## Crystals that contain nickel: net spin moments per atom

PBEsol calculations performed in VASP 6.6.1 provide the net spin moments per atom of the 14 crystals that contain nickel collected here. The calculations were performed on structures relaxed beforehand with PBE. Unlike the other columns, the mean atomic mass is determined by the formula alone and was not calculated.

| crystal | structure | net moment per atom (μB) | mean atomic mass (u) |
|---|---|---|---|
| Fe2CoNi | Cmcm | 1.955 | 57.33 |
| FeCoNiPt | Pmmm | 1.415 | 92.14 |
| Fe2Co2Ni3Pt | P4mm | 1.397 | 75.09 |
| Fe7NiB4 | Amm2 | 1.093 | 41.07 |
| Co3Ni2CuRh2 | Fmm2 | 1.035 | 70.44 |
| CoNiCuRh | Pmm2 | 0.817 | 71.02 |
| CoNiCuRh | C2 | 0.801 | 71.02 |
| Ni12Pd2Pt | C2/m | 0.585 | 74.15 |
| GeNi2O4 | I-42m | 0.571 | 36.29 |
| AlCoNi | half-Heusler | 0.365 | 48.20 |
| Ni2Au | C2/m | 0.357 | 104.79 |
| CoNiO3 | R3c | 0.190 | 33.12 |
| NiCu3Pt2 | P-3m1 | 0.035 | 106.58 |
| Mn3NiN | P-4m2 | 0.000 | 47.50 |

The net spin moment per atom shows no systematic dependence on the mean atomic mass for these crystals. Fe2CoNi and Mn3NiN mark the two ends of the net spin moment per atom range, at 1.955 μB and 0.000 μB respectively.

Calculations of this kind do not show whether all of these crystals can be made, and some of them exist only on paper.